### Volume per atom and density across crystals that contain nitrogen

For 12 crystals that contain nitrogen I calculated the volume per atom and density with SevenNet-l3i5+D3(BJ), using SevenNet 0.13.0. The results are in the table below.

```
crystal	volume per atom (Å³)	density (g/cm³)
Na3V6N11 (P4bm)	13.4	3.281
Si11GeN16 (P1)	10.6	3.381
Sr6GaN5 (P6_3/mcm)	20.6	4.469
Sr2TiBr2N2 (I4/mmm)	19.6	4.971
Al3Ga2InN6 (P31m)	11.6	5.022
Al2GaN3 (Immm)	8.6	5.316
HfGe5N8 (I-4)	12.1	6.413
InN (wurtzite)	15.8	6.775
GdY2N3 (P-3m1)	14.7	7.083
Ta3VN4O4 (Cm)	13.3	7.450
Li2HfN2 (P-3m1)	9.6	7.585
Hf2N2O (C2/c)	12.4	10.757
```

Of all entries, Hf2N2O has the highest density, at 10.757 g/cm³, and Na3V6N11 has the lowest, at 3.281 g/cm³. I looked for a link between volume per atom and density here and did not find a clear one. To get the density, divide the mean atomic mass by the volume per atom. Taking u and Å³ as units, the conversion factor to g/cm³ is 1.6605.

Not every crystal here is known to be makeable. Calculations like these don't answer that question, and some of the crystals exist only on paper.